The following table gives calculated density of states near the Fermi level, bulk modulus and elastic constant C33 for 9 crystals of space group I4/mmm that contain germanium. The calculations used r2SCAN as implemented in the unnamed code.

| crystal | DOS within 0.2 eV of the Fermi level (states/eV per atom) | bulk modulus (GPa) | C33 (GPa) |
|---|---|---|---|
| TaNbGe | 0.511 | 184 | 371.54 |
| ThOs2Ge2 | 0.489 | 178 | 277.61 |
| Ru2Ge3 | 0.376 | 171 | 276.21 |
| HfTaGe | 0.405 | 167 | 334.81 |
| ThRu2Ge2 | 0.440 | 163 | 252.06 |
| ThPd2Ge2 | 0.424 | 139 | 200.26 |
| Sc2Al4FeGe2 | 0.410 | 102 | 202.55 |
| Sc2Ga4FeGe2 | 0.359 | 98 | 178.71 |
| Sc2Zn4FeGe2 | 0.341 | 92 | 138.14 |

The elastic constant C33 is highest for TaNbGe, with 371.54 GPa, and lowest for Sc2Zn4FeGe2, with 138.14 GPa. Where the bulk modulus is higher, the elastic constant C33 is usually higher too. ThOs2Ge2 has a higher bulk modulus than HfTaGe (178 GPa against 167 GPa), yet its elastic constant C33 is lower, at 277.61 GPa against 334.81 GPa.